Calculated electron affinity, surface energy and minimum direct gap for films with (100) faces that contain oxygen

Below you'll find electron affinity, surface energy and minimum direct gap for 16 films with (100) faces that contain oxygen. These are calculated values. I used Quantum ESPRESSO with PBEsol.

| crystal | crystal structure | film | electron affinity (eV) | surface energy (J/m²) | minimum direct gap (eV) |
|---|---|---|---|---|---|
| SnSiO4(100) | Pmn2_1 | 8.9 Å | 5.877 | 1.4 | 0.551 |
| Al3Cu2AgO6(100) | C2/m | 6.5 Å | 5.297 | 2.9 | 0.287 |
| Sr2LiReO6(100) | I4/m | 8.3 Å | 4.871 | 1.2 | 0.576 |
| HfNbNO3(100) | P2_1 | 9.9 Å | 4.497 | 1.4 | 2.568 |
| MgZn2O3(100) | C2 | 9.7 Å | 3.892 | 1.2 | 1.716 |
| TaAlO4(100) | C2/m | 11.6 Å | 3.735 | 1.5 | 3.997 |
| ZrTiO4(100) | C2/m | 5.1 Å | 3.622 | 1.2 | 2.483 |
| TiWO4(100) | Imm2 | 8.0 Å | 3.315 | 0.6 | 0.364 |
| HfTiO4(100) | C2/m | 5.1 Å | 3.252 | 1.1 | 2.946 |
| La2AlGaO6(100) | I4/m | 8.1 Å | 2.950 | 1.2 | 3.339 |
| ZrSiO4(100) | I-4m2 | 7.4 Å | 2.640 | 0.7 | 3.519 |
| BaCaZr2O6(100) | Imm2 | 5.8 Å | 1.502 | 1.0 | 3.488 |
| CsNa3O2(100) | C2/m | 6.7 Å | 1.375 | 0.2 | 1.087 |
| RbNaLi2O2(100) | Pmn2_1 | 3.4 Å | 1.303 | 0.4 | 1.625 |
| CsCuO(100) | Cmcm | 5.9 Å | 1.205 | 0.2 | 0.730 |
| K2HgO2(100) | I4/mmm | 3.9 Å | 0.923 | 0.3 | 1.873 |

Crystals with a higher surface energy mostly have a larger electron affinity as well. It's a tendency, not a rule. Compare TaAlO4(100) with Sr2LiReO6(100). TaAlO4(100) has a higher surface energy (1.5 J/m² against 1.2 J/m²). Its electron affinity, though, is smaller: 3.735 eV against 4.871 eV. The 3 crystals that contain aluminium have a mean surface energy of 1.9 J/m². The others average 0.8 J/m².